Calculated substitution energy and maximum gap near the Fermi level for fluorine-doped crystals that contain oxygen

Below are substitution energy and maximum gap near the Fermi level of 11 fluorine-doped crystals that contain oxygen. All values were calculated with PBEsol using VASP 6.6.1.

| crystal | crystal structure | defect | substitution energy (eV) | max. gap near the Fermi level (eV) |
|---|---|---|---|---|
| InCu7O4 | C2/m | F-doped, cell of 36 atoms | −0.405 | 0.314 |
| NiO | R-3m | F-doped, cell of 28 atoms | 0.449 | 0.615 |
| MgZn6CdO8 | Cm | F-doped, cell of 32 atoms | −0.067 | 0.679 |
| SiSn3O8 | Cmmm | F-doped, cell of 24 atoms | 0.336 | 0.776 |
| MgZn5O6 | P31m | F-doped, cell of 36 atoms | 0.223 | 1.036 |
| BaCaTi2O6 | Amm2 | F-doped, cell of 30 atoms | −0.316 | 1.958 |
| MgZnO2 | R-3m | F-doped, cell of 28 atoms | 1.148 | 2.188 |
| ZrTiO4 | C2/m | F-doped, cell of 36 atoms | 0.288 | 2.844 |
| Si3GeO8 | Cmmm | F-doped, cell of 48 atoms | 2.941 | 3.205 |
| Ta2O5 | C2/m | F-doped, cell of 28 atoms | 1.271 | 3.272 |
| ZrO2 | P4_2/mnm | F-doped, cell of 24 atoms | 1.066 | 3.720 |

Where the maximum gap near the Fermi level is larger, the substitution energy is usually higher too. Compare F-doped BaCaTi2O6 with F-doped NiO: maximum gap near the Fermi level 1.958 eV and 0.615 eV, substitution energy −0.316 eV and 0.449 eV. Here the larger maximum gap near the Fermi level comes with the lower substitution energy. The maximum gap near the Fermi level ranges from 0.314 eV for F-doped InCu7O4 to 3.720 eV for F-doped ZrO2. The defects carry no charge. Each energy assumes atoms are exchanged with the pure elements.